# Table of volume per atom and density: crystals of space group I4/mcm

Calculated values of volume per atom and density follow for 15 crystals of space group I4/mcm. Method: CHGNet 0.3.0. Program: the chgnet package. The mean atomic mass comes from the formula, not from the calculations.

| crystal | mean atomic mass (u) | volume per atom (Å³) | density (g/cm³) |
|---|---|---|---|
| CaMnF4 | 29 | 13.57 | 3.49 |
| SrMnF4 | 36 | 15.30 | 3.95 |
| SrTiO3 | 37 | 12.26 | 4.97 |
| MnSi2 | 37 | 12.42 | 4.95 |
| MnFe4B2P | 41 | 9.55 | 7.19 |
| SrRuO3 | 47 | 12.55 | 6.27 |
| EuTiO3 | 50 | 12.09 | 6.81 |
| MnGe2 | 67 | 14.50 | 7.64 |
| FeGe2 | 67 | 14.41 | 7.73 |
| CoGe2 | 68 | 14.28 | 7.91 |
| Nb5Si3 | 69 | 16.28 | 7.00 |
| PbZrO3 | 69 | 14.56 | 7.90 |
| Zr2Al | 70 | 21.08 | 5.50 |
| Nb5Ge3 | 85 | 17.07 | 8.30 |
| MnSn2 | 97 | 19.83 | 8.16 |

The tendency is for the mean atomic mass to be higher in crystals whose volume per atom is larger. SrMnF4 goes against this. Its volume per atom is larger than that of EuTiO3 (15.30 Å³ against 12.09 Å³), yet its mean atomic mass is lower (36 u against 50 u). The volume per atom ranges from 9.55 Å³ for MnFe4B2P to 21.08 Å³ for Zr2Al.